For 10 nitrogen-doped crystals I give here the change in volume per atom, distance to the site's neighbours and substitution energy. The values come from my own calculations with PET-OMat-S, run in UPET.

| crystal | crystal structure | defect | change in volume (%) | mean distance to neighbours (Å) | substitution energy (eV) |
|---|---|---|---|---|---|
| LaB6 | Pm-3m | N-doped, cell of 28 atoms | -1.23 | 1.69 | 2.307 |
| HfB2 | P6/mmm | N-doped, cell of 24 atoms | -0.61 | 1.82 | 2.971 |
| Si3GeC4 | P3m1 | N-doped, cell of 32 atoms | -0.80 | 1.94 | -0.879 |
| Si5PbC6 | P3m1 | N-doped, cell of 36 atoms | -0.65 | 1.95 | -1.074 |
| Si4Ge3C | P-43m | N-doped, cell of 32 atoms | -4.93 | 1.99 | 0.178 |
| Si4GeC3 | I-42m | N-doped, cell of 32 atoms | -0.31 | 2.00 | -0.439 |
| NbAlWC | P-6m2 | N-doped, cell of 32 atoms | -0.21 | 2.16 | -0.159 |
| ZrTa4C5 | R-3m | N-doped, cell of 40 atoms | -0.25 | 2.30 | -1.323 |
| TaC | rock salt | N-doped, cell of 32 atoms | -0.09 | 2.30 | -0.808 |
| ZrHf2C3 | Immm | N-doped, cell of 30 atoms | -0.42 | 2.34 | -2.308 |

On the whole, the change in volume per atom is larger where the distance to the site's neighbours is larger. The change in volume per atom of N-doped Si4Ge3C is smaller than that of N-doped HfB2 (-4.93 % against -0.61 %), even though N-doped Si4Ge3C has the larger distance to the site's neighbours (1.99 Å against 1.82 Å). The change in volume per atom ranges from -4.93 % for N-doped Si4Ge3C to -0.09 % for N-doped TaC.

The defects are neutral, and their energies are for atoms exchanged with the pure elements.